# Table: density and lattice parameter a for crystals of space group Pmmn that contain silicon

Below are 7 crystals of space group Pmmn that contain silicon with their density and lattice parameter a, as calculated in Quantum ESPRESSO with PBEsol. The mean atomic mass is not a calculated result. It follows directly from the formula.

| crystal | density (g/cm³) | mean atomic mass (u) | a (Å) |
|---|---|---|---|
| HfTi3Si4 | 6.0 | 54.30 | 3.63 |
| HfTa3Si4 | 11.0 | 104.21 | 3.60 |
| ZrTiSi2 | 5.0 | 48.82 | 3.67 |
| NiSi | 6.4 | 43.39 | 2.94 |
| TiNiSi2 | 5.2 | 40.68 | 3.84 |
| CoNiSi4 | 5.0 | 38.33 | 3.76 |
| Ti3Si | 4.7 | 42.92 | 4.44 |

- On the whole, the density and the lattice parameter a move in opposite directions: a higher density tends to come with a smaller lattice parameter a.
- The trend breaks for TiNiSi2 and ZrTiSi2. TiNiSi2 has a density of 5.2 g/cm³ and ZrTiSi2 one of 5.0 g/cm³, yet the lattice parameter a is 3.84 Å for TiNiSi2 and 3.67 Å for ZrTiSi2, so larger for TiNiSi2.
- The lattice parameter a ranges from 2.94 Å for NiSi up to 4.44 Å for Ti3Si.